Below are 15 point defects in crystals that contain selenium with their gap between filled and empty levels and maximum atomic spin moment, calculated with PBEsol using the unnamed code.

```
crystal	crystal structure	defect	gap between filled and empty levels (eV)	max. spin moment of an atom (μB)
MnCdSe2	Cm	H interstitial, cell of 33 atoms	0.698	4.044
In2Se3	–	P-doped, sheet, cell of 30 atoms	0.242	0.320
MgMnCr4Se8	F-43m	Co-doped, cell of 28 atoms	0.242	4.089
In2SeS	–	Sb-doped, sheet, cell of 32 atoms	0.181	0.169
MnBi2Se4	C2/m	Se vacancy (site 3 of 4), cell of 27 atoms	0.103	4.094
Al2CuAsSe2	I-4m2	Sb-doped, cell of 30 atoms	0.000	0.136
CaSeO4	I4_1/a	N-doped, cell of 24 atoms	0.797	0.520
Li2In2SeS3	C2	8.33% P	0.122	0.395
WTeSe	–	Sb-doped, sheet, cell of 36 atoms	0.000	0.076
Ga2Se2S	Imm2	Ga vacancy, cell of 44 atoms	0.110	0.261
WSeS	–	N-doped, sheet, cell of 36 atoms	0.135	0.202
MnGa2Se4	I-4	10% Ge	0.260	4.180
MgSe	zinc blende	close pair of Mn dopants, cell of 54 atoms	1.639	4.271
MoSeS	–	N-doped, sheet, cell of 36 atoms	0.107	0.193
SiSnSe2S2	C2	Bi-doped, +3% biaxial strain in the (001) plane, cell of 30 atoms	0.119	0.148
```

As a rule, a larger gap between filled and empty levels comes with a larger maximum atomic spin moment here, with some exceptions. Sb-doped In2SeS and the Se vacancy in MnBi2Se4 are an exception. Sb-doped In2SeS has a larger gap between filled and empty levels than the Se vacancy in MnBi2Se4 (0.181 eV and 0.103 eV), but a smaller maximum atomic spin moment (0.169 μB and 4.094 μB).